This table holds calculated values for 6 films with (010) faces. It gives their work function, surface energy and mean nearest-neighbour distance. r2SCAN in the unnamed code was used.

```
crystal	crystal structure	film	work function (eV)	surface energy (J/m²)	mean nearest-neighbour distance (Å)
NiPdGe2(010)	P2_1/m	3.5 Å	5.03	1.149	2.4027
UReB4(010)	Cmmm	9.3 Å	3.12	2.783	1.9922
NiCuAgSn(010)	P2_1/m	8.6 Å	4.60	0.996	2.5932
TiAl4Co(010)	Amm2	9.8 Å	4.25	1.714	2.5153
WMoSi2Ge2(010)	Amm2	9.2 Å	4.32	2.043	2.5342
Hf2NbVN4(010)	Cm	4.7 Å	3.55	2.775	2.0581
```

The mean nearest-neighbour distance and the surface energy tend to move in opposite directions. A larger mean nearest-neighbour distance mostly goes with a lower surface energy. The tendency does not hold for WMoSi2Ge2(010) and NiPdGe2(010). The mean nearest-neighbour distance of WMoSi2Ge2(010) is larger (2.5342 Å, against 2.4027 Å for NiPdGe2(010)). Its surface energy is higher (2.043 J/m², against 1.149 J/m²).